Calculated values only: band gaps of 9 crystals that contain sodium, obtained with VASP at the PBEsol level. Before these calculations, all structures had been relaxed using PBE. The mean atomic mass is not a calculated result. It follows directly from the formula.

| crystal | structure | mean atomic mass (u) | band gap (eV) |
|---|---|---|---|
| Na3AuI4 | R-3m | 96.7 | 1.3 |
| Na2CdPb | F-43m | 91.4 | 0.0 |
| Na2LiGa3Se3S3 | P31m | 49.6 | 0.9 |
| K4NaCl5 | R-3m | 35.7 | 4.8 |
| NaMn7O7F | P3m1 | 33.7 | 0.0 |
| Na12In2CuAgO8 | Amm2 | 33.5 | 0.0 |
| Na6ZnAl2 | C2/m | 28.6 | 0.0 |
| NaLiAl2S4 | P3m1 | 26.5 | 0.2 |
| Na2S | Pnma | 26.0 | 2.1 |

No clear relation between mean atomic mass and band gap shows up in this table.